### Computed ionisation energy and electron affinity for a set of sheets that contain arsenic

We calculated the ionisation energy and electron affinity of 8 sheets that contain arsenic at the PBE level with GPAW. The values are listed in the table below.

| crystal | ionisation energy (eV) | electron affinity (eV) |
|---|---|---|
| SiGe5As3P3 | 5.5 | 3.938 |
| Si2AsP | 5.5 | 3.728 |
| AlAs | 5.2 | 3.966 |
| Ge2AsP | 5.5 | 3.938 |
| SbAsTe2S | 4.5 | 3.600 |
| GeAsSe | 5.7 | 3.887 |
| As2Se2S | 5.6 | 3.734 |
| NiAsS3 | 5.1 | 5.002 |

Across the table, the ionisation energy is highest for GeAsSe (5.7 eV) and lowest for SbAsTe2S (4.5 eV). The data do not reveal any clear connection between the ionisation energy and the electron affinity.